Crystals of space group R3m that contain sulfur: volume per atom and minimum optical phonon frequency

For 11 crystals of space group R3m that contain sulfur we calculated volume per atom and minimum optical phonon frequency with PBE, using VASP 6.6.1, and collected the results in the table.

```
crystal,volume per atom (Å³),min. optical phonon at Γ (cm⁻¹)
NaPSeS,20.5,-101.95
Cd5Se4S,29.0,24.63
Cu3AuSO,17.6,27.67
Cd4SeS3,27.0,30.01
NaAsSeS,22.1,47.16
MgCdTeS,29.4,52.54
NaSbSeS,24.8,62.14
CuSbSO,17.7,63.54
NaBiSeS,26.0,72.92
NaZrS2,20.3,124.89
GeS,21.0,125.89
```

Of all entries, GeS has the highest minimum optical phonon frequency (125.89 cm⁻¹) and NaPSeS the lowest minimum optical phonon frequency (-101.95 cm⁻¹). Knowing the minimum optical phonon frequency of a crystal in this table tells little about its volume per atom. Replacing one element by its heavier group neighbours, as in NaPSeS -101.95 cm⁻¹, NaAsSeS 47.16 cm⁻¹, NaSbSeS 62.14 cm⁻¹, NaBiSeS 72.92 cm⁻¹, increases the minimum optical phonon frequency each time. A quick reading aid for the table: negative entries are imaginary frequencies, and any such mode shows that the structure is not stable as given. Calculations like these leave open whether every crystal can be made, and a few of them exist only on paper.